For 11 crystals of space group R-3c, we calculated the formation energy, volume per atom and density with SevenNet-0, using SevenNet, and the results are collected in the table below.

<table>
<tr><th>crystal</th><th>formation energy (eV/atom)</th><th>volume per atom (Å³)</th><th>density (g/cm³)</th></tr>
<tr><td>LiNbO3</td><td>-2.48</td><td>11.155</td><td>4.4</td></tr>
<tr><td>Ag2Cl3</td><td>-0.49</td><td>23.657</td><td>4.5</td></tr>
<tr><td>CaNbO3</td><td>-2.75</td><td>12.810</td><td>4.7</td></tr>
<tr><td>Fe2S3</td><td>-0.43</td><td>14.093</td><td>4.9</td></tr>
<tr><td>Ba4ZrO6</td><td>-2.85</td><td>19.160</td><td>5.8</td></tr>
<tr><td>NbCuO3</td><td>-1.84</td><td>11.460</td><td>5.9</td></tr>
<tr><td>CdTiO3</td><td>-2.26</td><td>11.464</td><td>6.0</td></tr>
<tr><td>Ag3BO3</td><td>-0.93</td><td>14.566</td><td>6.2</td></tr>
<tr><td>In2O3</td><td>-1.60</td><td>13.288</td><td>6.9</td></tr>
<tr><td>LuYO3</td><td>-3.49</td><td>14.134</td><td>7.3</td></tr>
<tr><td>LuInO3</td><td>-2.53</td><td>14.000</td><td>8.0</td></tr>
</table>

Sorting the crystals by formation energy brings no visible order to their density. The highest density in the table belongs to LuInO3 (8.0 g/cm³), and the lowest belongs to LiNbO3 (4.4 g/cm³).